## Calculated Debye temperature and entropy at 298 K of crystals of space group R-3m

Calculations with PBEsol in VASP gave Debye temperature and entropy at 298 K for 18 crystals of space group R-3m. The results are listed below.

| crystal | elastic Debye temperature (K) | entropy at 298 K (J/(K·mol of atoms)) |
|---|---|---|
| NbV2B6 | 1030.64 | 11.58 |
| TiNb2B6 | 990.86 | 11.27 |
| ZrHf2B6 | 775.95 | 13.08 |
| NbMo2B6 | 769.43 | 15.03 |
| Y2HfB6 | 765.80 | 14.68 |
| Ta2VB6 | 748.28 | 14.36 |
| ScAlIn2N4 | 620.84 | 19.11 |
| P | 585.12 | 22.66 |
| MgCN2 | 492.06 | 14.30 |
| GaCuO2 | 470.86 | 20.88 |
| SiGe | 450.33 | 25.42 |
| Ir | 400.19 | 36.03 |
| Ca2PCl | 352.03 | 32.38 |
| AlAg | 317.65 | 34.40 |
| AgBiS2 | 202.57 | 42.12 |
| CdPbSe2 | 201.70 | 47.60 |
| AgSbTe2 | 189.85 | 49.29 |
| Bi | 123.54 | 55.72 |

Where the Debye temperature is higher, the entropy at 298 K is mostly lower. Compare NbMo2B6 and MgCN2. For NbMo2B6, the Debye temperature is 769.43 K, for MgCN2 it is 492.06 K. So the Debye temperature of NbMo2B6 is higher. But the entropy at 298 K of NbMo2B6, 15.03 J/(K·mol of atoms), is higher than that of MgCN2, 14.30 J/(K·mol of atoms). The crystals that contain niobium number 3. Their Debye temperature is 930.31 K on average, against 446.45 K for the others.